## Computed data for films that contain oxygen: ionisation energy and minimum direct gap

Listed below are the ionisation energy and minimum direct gap of 10 films that contain oxygen. All values were calculated with PBE0@PBE in GPAW. The calculations use structures previously relaxed with PBEsol.

```
crystal        crystal structure                   film  ionisation energy (eV)  minimum direct gap (eV)
SrCaO4(100)                 I422                  4.9 Å                    5.75                      5.0
ZrO2(100)                      –  8 Å, O at the surface                    8.96                      6.3
MgZnO2(11-20)               P3m1                  9.8 Å                    7.62                      4.6
SiO2(0001)                P3_221                  9.1 Å                   10.13                      6.5
SiGeO4(100)                 P2_1                  4.4 Å                   10.15                      7.1
Al2O3(0001)                 R-3c                  6.5 Å                    8.84                      7.6
MgWO4(110)              I4_1/amd                  7.1 Å                    8.79                      6.3
LaYO3(11-20)                P3m1                  5.7 Å                    5.41                      4.9
HfO2(100)               P4_2/nmc                  7.1 Å                    7.36                      6.3
Y2O3(0001)                  R-3c                  7.5 Å                    5.82                      5.3
```

As a tendency, a higher ionisation energy is found together with a larger minimum direct gap. SrCaO4(100) runs against this tendency: its minimum direct gap is larger than that of MgZnO2(11-20) (5.0 eV vs. 4.6 eV), but its ionisation energy is lower (5.75 eV vs. 7.62 eV). Likewise, Al2O3(0001) has a larger minimum direct gap than SiO2(0001) (7.6 eV vs. 6.5 eV) but a lower ionisation energy (8.84 eV vs. 10.13 eV).